## Crystals of two elements: band gaps

Below you'll find the band gaps of 10 crystals of two elements. Everything was calculated in the unnamed code at the PBE0+D3(BJ) level. The mean atomic mass is fixed by the formula alone and isn't an output of the calculations.

```
crystal     structure  band gap (eV)  mean atomic mass (u)
HgF2         fluorite            3.6                    80
AlSb      zinc blende            2.3                    74
Rb2S     antifluorite            3.7                    68
LiI         rock salt            6.0                    67
Na2Te    antifluorite            3.7                    58
Li2Te    antifluorite            3.7                    47
SrF2         fluorite            9.9                    42
K2O      antifluorite            4.1                    31
Na2O     antifluorite            4.5                    21
BeO          wurtzite           10.7                    13
```

Band gap and mean atomic mass mostly pull in opposite directions in this table. One exception is LiI against Li2Te: LiI has the larger band gap (6.0 eV versus 3.7 eV), but its mean atomic mass is higher, 67 u versus 47 u. The range of band gap runs from 2.3 eV for AlSb up to 10.7 eV for BeO.